This table contains bulk modulus and mean nearest-neighbour distance of 12 crystals that contain bismuth. The values come from PET-OMat-S calculations run in UPET 0.3.1.

```
crystal,structure,bulk modulus (GPa),mean nearest-neighbour distance (Å)
BaSrIn4Bi4,P-3m1,29.37,3.06
DyPtBi,half-Heusler,85.93,2.92
La4BiSb3,Pm-3m,47.46,3.29
Ag4AuBi,C2,76.35,2.96
ScBBi2O6,R3,68.20,1.82
K2AgBi,Cmcm,14.85,3.24
Cu3Bi,Pmmn,86.83,2.59
VCrBi2,P-3m1,71.63,2.85
In2Cu2Bi,P3m1,58.30,2.77
K2TaBiO6,P4/mmm,115.75,2.21
Li2BiSbO6,P4/m,116.75,2.09
TiFe2BiO6,R3,138.74,2.00
```

Of all entries, TiFe2BiO6 shows the highest bulk modulus (138.74 GPa) and K2AgBi the lowest (14.85 GPa). Where the bulk modulus is higher, the mean nearest-neighbour distance is usually smaller. The tendency does not hold for Cu3Bi compared with ScBBi2O6. With bulk modulus values of 86.83 GPa and 68.20 GPa, their mean nearest-neighbour distances are 2.59 Å and 1.82 Å, so the mean nearest-neighbour distance of Cu3Bi is larger. Separating the 4 crystals that contain oxygen from the others gives mean bulk moduli of 109.86 GPa and 58.84 GPa, respectively.